Table of substitution energy, maximum atomic spin moment and gap between filled and empty levels for point defects in crystals that contain lithium

Please find below the substitution energy, maximum atomic spin moment and gap between filled and empty levels of 15 point defects in crystals that contain lithium, which I calculated with PBE in CP2K 2026.2.

```
crystal     crystal structure                                                              defect  substitution energy (eV)  max. spin moment of an atom (μB)  gap between filled and empty levels (eV)
Li3BrCl2                 P3m1                                           S-doped, cell of 48 atoms                       2.9                             0.848                                       0.0
Li2BrCl                P4/mmm                                          Mg-doped, cell of 32 atoms                       2.7                             0.936                                       0.0
Li2HfWO6                   R3                                          Pt-doped, cell of 40 atoms                       7.1                             0.795                                       0.0
Li2TaNbO6                  R3                                          Hf-doped, cell of 40 atoms                       1.2                             0.146                                       0.0
LiPF6                     R-3  Ge-doped, +3% biaxial strain in the (0001) plane, cell of 32 atoms                       4.1                             0.123                                       0.0
Li16Nb2N8O                R-3                                           C-doped, cell of 27 atoms                       4.1                             0.631                                       0.0
Li8S3O                  Pm-3m                                          As-doped, cell of 48 atoms                       4.0                             0.712                                       0.0
Li2NbBiO6                  R3                                          Ti-doped, cell of 40 atoms                       1.3                             0.185                                       0.0
LiScS2                   R-3m                                          Sb-doped, cell of 28 atoms                       4.0                             0.635                                       0.0
LiP5                   Pna2_1                                          Ge-doped, cell of 24 atoms                       1.0                             0.794                                       0.2
Cs2LiCl3                 Cmcm                                          Se-doped, cell of 24 atoms                       3.2                             0.952                                       0.4
Li4Br3Cl                Pm-3m                                          Te-doped, cell of 32 atoms                       3.1                             0.829                                       0.5
LiGaS2                  I-42d                                          As-doped, cell of 32 atoms                       2.4                             0.826                                       0.7
Li2Si2O5                 Ccc2                                           V-doped, cell of 36 atoms                       1.6                             1.025                                       0.7
NaLiNb2O6                  R3                                          Ru-doped, cell of 40 atoms                       6.8                             1.872                                       0.8
```

The maximum atomic spin moment is largest for Ru-doped NaLiNb2O6 and smallest for Ge-doped LiPF6, at 1.872 μB and 0.123 μB. There is a general tendency for the gap between filled and empty levels to be larger where the maximum atomic spin moment is larger. For Mg-doped Li2BrCl and Ge-doped LiP5 the tendency is reversed. The maximum atomic spin moment is 0.936 μB for Mg-doped Li2BrCl and 0.794 μB for Ge-doped LiP5, while the gap between filled and empty levels is 0.0 eV and 0.2 eV, so that the gap between filled and empty levels of Mg-doped Li2BrCl is smaller despite its larger maximum atomic spin moment. The maximum atomic spin moment is 0.936 μB for Mg-doped Li2BrCl and 0.952 μB for Se-doped Cs2LiCl3, practically the same. The gap between filled and empty levels, by contrast, is 0.0 eV and 0.4 eV respectively. I have treated the defects as neutral, and the energies are stated relative to the pure elements, with which atoms are exchanged.